For 9 crystals that contain oxygen, elastic constant C12, elastic constant C13, density and longitudinal speed of sound were calculated with CHGNet 0.3.0, using the chgnet package. The results are collected below.

| crystal | structure | C12 (GPa) | C13 (GPa) | density (g/cm³) | longitudinal speed of sound (km/s) |
|---|---|---|---|---|---|
| Gd2O3 | R-3c | 115.47 | 90 | 7.7 | 4.81 |
| In2O3 | R-3c | 102.36 | 83 | 7.0 | 4.98 |
| LaScFeBiO6 | R3 | 105.14 | 65 | 6.8 | 4.83 |
| SnO2 | rutile | 131.99 | 112 | 6.6 | 5.78 |
| InNi2AsO6 | R3 | 112.87 | 91 | 6.2 | 5.64 |
| Sr3HfVO7 | I4mm | 64.51 | 77 | 5.9 | 5.87 |
| Ba2Fe2Se2OF2 | I4/mmm | 50.71 | 38 | 5.5 | 3.65 |
| SiO2 | rutile | 153.22 | 132 | 4.1 | 9.90 |
| CO2 | P4_12_12 | 63.17 | 37 | 3.1 | 8.56 |

Most crystals with a higher elastic constant C12 also have a higher elastic constant C13, with some exceptions. Gd2O3 and InNi2AsO6 go against this. Gd2O3 has the higher elastic constant C12 (115.47 GPa against 112.87 GPa), yet its elastic constant C13, 90 GPa, is lower than that of InNi2AsO6, 91 GPa. No crystal in the table exceeds the elastic constant C12 of SiO2, 153.22 GPa, and none falls below that of Ba2Fe2Se2OF2, 50.71 GPa.